A table of ionisation energy, surface energy, minimum direct gap and electron affinity for films that contain magnesium

The table below lists the ionisation energy, surface energy, minimum direct gap and electron affinity of 19 films that contain magnesium. All values were calculated with r2SCAN in GPAW.

| crystal | crystal structure | film | ionisation energy (eV) | surface energy (J/m²) | minimum direct gap (eV) | electron affinity (eV) |
|---|---|---|---|---|---|---|
| MgZn2Te3(11-20) | P3m1 | 8.7 Å | 5.68 | 0.32 | 2.540 | 3.14 |
| MgZnO2(001) | I4_1/amd | 10.6 Å | 4.57 | 0.93 | 3.523 | 2.59 |
| MgSe(110) | zinc blende | 6.3 Å | 6.13 | 0.57 | 3.392 | 2.94 |
| MgS(10-10) | wurtzite | 10.5 Å | 6.58 | 0.63 | 3.874 | 2.73 |
| MgGeO2(001) | Pnma | 5.0 Å | 6.23 | 0.50 | 3.840 | 2.90 |
| Mg4PBr5(10-10) | P-62m | 6.8 Å | 5.95 | 0.14 | 3.319 | 2.79 |
| Sr2MgWO6(100) | I4/m | 11.1 Å | 5.58 | 1.49 | 2.169 | 3.41 |
| MgO(10-10) | wurtzite | 14.3 Å | 5.64 | 1.50 | 3.716 | 2.07 |
| MgGeN2(11-20) | R3m | 4.8 Å | 5.32 | 1.50 | 1.036 | 4.35 |
| MgSnAs2(110) | I-42d | 6.5 Å | 5.33 | 0.69 | 0.804 | 4.61 |
| MgCdHgTe3(010) | Imm2 | 4.6 Å | 5.62 | 0.23 | 1.996 | 3.62 |
| MgCdTe2(11-20) | R3m | 4.6 Å | 5.94 | 0.28 | 2.858 | 3.08 |
| Mg5Te3Se2(100) | C2/m | 18.3 Å | 5.37 | 0.38 | 1.726 | 3.64 |
| Mg2Ge(111) | antifluorite | 14.7 Å | 3.31 | 0.65 | 1.292 | 2.59 |
| MgPb2Te2Se(110) | I4mm | 6.3 Å | 4.71 | 0.16 | 1.871 | 3.71 |
| BaMgSi(100) | P4/nmm | 4.6 Å | 1.92 | 0.59 | 0.630 | 1.43 |
| Mg3P2(111) | Pn-3m | 10.4 Å | 4.29 | 0.48 | 1.779 | 2.53 |
| MgAl2C2(10-11) | P-3m1 | 10.5 Å | 3.64 | 1.59 | 2.077 | 1.75 |
| MgTe(11-20) | wurtzite | 13.7 Å | 6.17 | 0.35 | 3.308 | 2.86 |

The minimum direct gap ranges from 0.630 eV for BaMgSi(100) to 3.874 eV for MgS(10-10). When we compare minimum direct gap and ionisation energy, we find that the two tend to rise together: a larger minimum direct gap mostly goes with a higher ionisation energy. The trend does not hold for MgZnO2(001) and MgCdHgTe3(010). Although the minimum direct gap of MgZnO2(001) is larger (3.523 eV compared with 1.996 eV), its ionisation energy of 4.57 eV is lower than the 5.62 eV of MgCdHgTe3(010). Of the crystals in the table, 4 contain oxygen. Their mean minimum direct gap is 3.312 eV, whereas the remaining crystals have a mean of 2.167 eV.